The shear modulus, longitudinal speed of sound, mean nearest-neighbour distance and band gap given here for 16 crystals of space group C2/m came from r2SCAN calculations run in the unnamed plane-wave code.

```json
[
  {"crystal": "ReGe2", "shear modulus (GPa)": 105, "longitudinal speed of sound (km/s)": 5.232, "mean nearest-neighbour distance (Å)": 2.543, "band gap (eV)": 0.00},
  {"crystal": "Ti2Co3PtIr2", "shear modulus (GPa)": 159, "longitudinal speed of sound (km/s)": 5.939, "mean nearest-neighbour distance (Å)": 2.618, "band gap (eV)": 0.00},
  {"crystal": "Ti2NiS4", "shear modulus (GPa)": 57, "longitudinal speed of sound (km/s)": 6.441, "mean nearest-neighbour distance (Å)": 2.373, "band gap (eV)": 0.00},
  {"crystal": "FeRu5Sn6", "shear modulus (GPa)": 63, "longitudinal speed of sound (km/s)": 5.029, "mean nearest-neighbour distance (Å)": 2.666, "band gap (eV)": 0.00},
  {"crystal": "NbW4Mo", "shear modulus (GPa)": 140, "longitudinal speed of sound (km/s)": 5.474, "mean nearest-neighbour distance (Å)": 2.747, "band gap (eV)": 0.00},
  {"crystal": "GeSn2Se4", "shear modulus (GPa)": 18, "longitudinal speed of sound (km/s)": 3.550, "mean nearest-neighbour distance (Å)": 2.762, "band gap (eV)": 0.00},
  {"crystal": "ZnCdHgO3", "shear modulus (GPa)": 27, "longitudinal speed of sound (km/s)": 3.834, "mean nearest-neighbour distance (Å)": 2.084, "band gap (eV)": 0.70},
  {"crystal": "Sc3AlN4", "shear modulus (GPa)": 160, "longitudinal speed of sound (km/s)": 10.111, "mean nearest-neighbour distance (Å)": 2.164, "band gap (eV)": 0.70},
  {"crystal": "SiGe", "shear modulus (GPa)": 63, "longitudinal speed of sound (km/s)": 6.562, "mean nearest-neighbour distance (Å)": 2.377, "band gap (eV)": 0.74},
  {"crystal": "CdPb5S6", "shear modulus (GPa)": 28, "longitudinal speed of sound (km/s)": 3.579, "mean nearest-neighbour distance (Å)": 2.835, "band gap (eV)": 1.13},
  {"crystal": "LaGa2Ag3O6", "shear modulus (GPa)": 38, "longitudinal speed of sound (km/s)": 5.050, "mean nearest-neighbour distance (Å)": 2.067, "band gap (eV)": 1.40},
  {"crystal": "GeSn3O8", "shear modulus (GPa)": 107, "longitudinal speed of sound (km/s)": 7.256, "mean nearest-neighbour distance (Å)": 1.961, "band gap (eV)": 1.76},
  {"crystal": "Ti3GeO8", "shear modulus (GPa)": 125, "longitudinal speed of sound (km/s)": 9.296, "mean nearest-neighbour distance (Å)": 1.914, "band gap (eV)": 1.86},
  {"crystal": "Mg6TeSe5", "shear modulus (GPa)": 43, "longitudinal speed of sound (km/s)": 5.277, "mean nearest-neighbour distance (Å)": 2.710, "band gap (eV)": 2.03},
  {"crystal": "BaMg2Hg3O6", "shear modulus (GPa)": 26, "longitudinal speed of sound (km/s)": 3.880, "mean nearest-neighbour distance (Å)": 2.060, "band gap (eV)": 2.46},
  {"crystal": "GdGa3O6", "shear modulus (GPa)": 63, "longitudinal speed of sound (km/s)": 5.986, "mean nearest-neighbour distance (Å)": 1.899, "band gap (eV)": 3.14}
]
```

At the two ends of the range of longitudinal speed of sound stood Sc3AlN4 with 10.111 km/s and GeSn2Se4 with 3.550 km/s. A higher shear modulus tended to go with a higher longitudinal speed of sound in this table. ReGe2 and Ti2NiS4 did not fit this. The shear modulus of ReGe2 was higher (105 GPa against 57 GPa), but its longitudinal speed of sound, 5.232 km/s, was lower than the 6.441 km/s of Ti2NiS4. NbW4Mo compared with SiGe is an exception too. Although the shear modulus of NbW4Mo is higher (140 GPa against 63 GPa), its longitudinal speed of sound is lower: 5.474 km/s against 6.562 km/s.